**Computed effective electron mass and band gap, crystals of three elements**

This data set lists the effective electron mass and band gap of 8 crystals of three elements. All values were calculated with LDA in the unnamed code. LDA tends to give band gaps smaller than those measured.

| crystal | structure | electron mass (mₑ) | band gap (eV) |
|---|---|---|---|
| La3ScO6 | Cm | 2.537 | 3.5 |
| LaScO3 | C2/m | 1.340 | 3.1 |
| LiInO2 | P6_3/mmc | 0.325 | 1.9 |
| TeSO6 | R-3 | 0.525 | 1.6 |
| Al3AsP2 | P3m1 | 0.316 | 1.2 |
| AlInP2 | R3m | 0.355 | 1.1 |
| TiSiC2 | P6_3mc | 0.334 | 0.9 |
| Ba2Se3S | Pc | 0.191 | 0.6 |

In most cases, the entries with a larger band gap are also those with a larger effective electron mass. One counter-example is LiInO2, whose band gap of 1.9 eV is larger than the 1.1 eV of AlInP2. Even so, its effective electron mass is smaller, at 0.325 mₑ compared with 0.355 mₑ. La3ScO6 has the largest band gap of all entries, at 3.5 eV. At the other end is Ba2Se3S, with 0.6 eV.